We calculated the Fermi velocity, density and lattice parameter a for 7 crystals of space group P-3m1 and collected the results in the table below. The method was LDA, and the program was CP2K 2026.2.

| crystal | mean Fermi velocity (×10⁵ m/s) | density (g/cm³) | a (Å) |
|---|---|---|---|
| Ga2PN | 9.5 | 6.018 | 3.076 |
| InAg | 10.2 | 9.274 | 3.159 |
| TiS2 | 3.9 | 3.591 | 3.315 |
| Zr2PC | 3.2 | 6.257 | 3.390 |
| B2PN | 9.9 | 3.684 | 2.602 |
| Al2PN | 10.4 | 3.620 | 2.947 |
| In2PN | 7.2 | 7.021 | 3.378 |

As a rule, a higher Fermi velocity went along with a smaller lattice parameter a in this table. The rule was a tendency, and it had exceptions. Not all crystals followed this. Compared with Ga2PN, InAg had a higher Fermi velocity, 10.2 ×10⁵ m/s against 9.5 ×10⁵ m/s, and still a larger lattice parameter a, 3.159 Å against 3.076 Å. It was also useful to average by group. For the 4 crystals that contain nitrogen, the mean Fermi velocity came to 9.2 ×10⁵ m/s, compared with 5.8 ×10⁵ m/s for the remaining crystals.